## Calculated degree of spin polarisation near the Fermi level, net spin moment per atom and density of states near the Fermi level of crystals that contain nickel

Listed in the table are the degree of spin polarisation near the Fermi level, net spin moment per atom and density of states near the Fermi level of 9 crystals that contain nickel, computed with PBEsol using the FLEUR code. Before these calculations, the structures had been relaxed with another method, PBE. Unlike the other columns, the mean atomic mass needs no calculation of this kind, since it is fixed by the formula.

| crystal | structure | degree of spin polarisation (%) | net moment per atom (μB) | mean atomic mass (u) | DOS within 0.2 eV of the Fermi level (states/eV per atom) |
|---|---|---|---|---|---|
| Hf2CoNi3Si4 | C222 | 2.18 | 0.1 | 70.4 | 0.56 |
| Fe2Ni3Pd2Ru | Pmm2 | 6.48 | 1.1 | 75.2 | 1.12 |
| CoNi3B2 | Fmm2 | 15.37 | 0.1 | 42.8 | 0.73 |
| CoNiRu2 | P3m1 | 22.07 | 0.5 | 79.9 | 1.23 |
| MnFeNi2 | I-4m2 | 28.06 | 1.8 | 57.0 | 0.78 |
| LaNi5 | P6/mmm | 30.00 | 0.2 | 72.1 | 1.06 |
| MnFe4Ni3Pd2 | P4mm | 52.43 | 1.7 | 66.7 | 0.79 |
| Fe3CoNi2 | C2/m | 57.04 | 1.8 | 57.3 | 0.90 |
| Fe5Co4Ni | P4/mmm | 66.44 | 2.2 | 57.4 | 0.92 |

If you sort the table by net spin moment per atom, you will find that a larger net spin moment per atom generally means a higher degree of spin polarisation near the Fermi level. Fe2Ni3Pd2Ru and LaNi5 are an example that does not fit. Although the net spin moment per atom of Fe2Ni3Pd2Ru is larger (1.1 μB, versus 0.2 μB for LaNi5), its degree of spin polarisation near the Fermi level is lower (6.48 %, versus 30.00 %). The mean net spin moment per atom is 1.7 μB for the 5 crystals that contain iron and 0.2 μB for all other crystals in the table. These results do not show that every crystal listed can be made. Some of them have so far existed only on paper.